**Calculated density of states near the Fermi level, net spin moment per atom and work function for films that contain copper**

For 12 films that contain copper, we calculated the density of states near the Fermi level, net spin moment per atom and work function with r2SCAN in the unnamed plane-wave code, and the results are gathered in the table below. All structures had first been relaxed with PBEsol, and the calculations were then done on those structures.

| crystal | crystal structure | film | DOS within 0.2 eV of the Fermi level (states/eV per atom) | net moment per atom (μB) | work function (eV) |
|---|---|---|---|---|---|
| MgZnCuO3(11-20) | P3m1 | 9.6 Å | 0.22 | 0.167 | 5.010 |
| CoCuPt2(110) | Pmmm | 8.6 Å | 0.68 | 0.685 | 5.121 |
| CoCuAg(11-20) | P3m1 | 6.6 Å | 0.47 | 0.647 | 4.227 |
| NiCuO4(110) | Imma | 6.0 Å | 0.40 | 0.167 | 6.668 |
| CoCu(001) | P2/m | 18.2 Å | 0.51 | 0.889 | 4.892 |
| AlCo2Cu(001) | C2/c | 6.2 Å | 0.52 | 0.793 | 4.650 |
| CoCu2Ag(11-20) | P3m1 | 5.2 Å | 0.44 | 0.465 | 4.331 |
| CoCu2(100) | C2/m | 12.2 Å | 0.61 | 0.591 | 4.887 |
| CoNiCu(100) | I4mm | 4.9 Å | 0.82 | 0.892 | 4.350 |
| FeNiCu(11-20) | P3m1 | 6.2 Å | 0.69 | 1.216 | 4.231 |
| CoCu3(001) | C2/c | 7.0 Å | 0.46 | 0.461 | 4.543 |
| Fe3Co4Ni6Cu2(100) | – | 11 Å, Cu at the surface | 0.81 | 1.308 | 4.761 |

Crystals with a higher density of states near the Fermi level mostly have a larger net spin moment per atom as well, although this is a tendency rather than a strict rule. Compare CoCuPt2(110) with CoCu(001). Although the density of states near the Fermi level of CoCuPt2(110) (0.68 states/eV per atom) is higher than that of CoCu(001) (0.51 states/eV per atom), the net spin moment per atom of CoCuPt2(110) (0.685 μB) is smaller than that of CoCu(001) (0.889 μB). CoCuPt2(110) and FeNiCu(11-20) have nearly the same density of states near the Fermi level (0.68 states/eV per atom and 0.69 states/eV per atom), yet their values of net spin moment per atom differ clearly: 0.685 μB against 1.216 μB.